In this section we look at 10 crystals that contain chlorine, whose band gaps were calculated with HSE06@PBE in GPAW and are given in the table below. All crystal structures had first been relaxed with r2SCAN, and the calculations were then carried out on those structures. The mean atomic mass in the table is not a result of the calculations but follows directly from the formula.

```
crystal	band gap (eV)	mean atomic mass (u)
YClO (P4/nmm)	6.652	46.8
CaCl2 (rutile)	6.995	37.0
Cs2Sn2Br3Cl3 (Pmm2)	1.339	84.9
LiCl (NiAs type)	6.438	21.2
NaTlCl3 (Fm-3m)	1.463	66.7
K3SiCl7 (P4/mbm)	4.760	35.8
K2PdCl4 (P4/mmm)	2.986	46.6
Cs2PdCl6 (Fm-3m)	2.650	65.0
Cs6IClO2 (P-6m2)	3.197	99.2
Cs2Sn2BrCl5 (I4/mmm)	1.117	76.0
```

Of the crystals in the table, CaCl2 has the largest band gap, 6.995 eV, and Cs2Sn2BrCl5 the smallest, 1.117 eV. In most cases, a crystal with a higher mean atomic mass has a smaller band gap, though this should be read as a tendency rather than a strict rule. Cs6IClO2 is one case that doesn't fit. Its mean atomic mass of 99.2 u is higher than the 66.7 u of NaTlCl3. Its band gap of 3.197 eV is larger than the 1.463 eV of NaTlCl3. Another case of this kind is YClO set beside K3SiCl7: the mean atomic mass of YClO is higher (46.8 u versus 35.8 u), whereas its band gap is larger, 6.652 eV against 4.760 eV for K3SiCl7. These calculations do not show whether each crystal here can be made, and a few of them exist only on paper.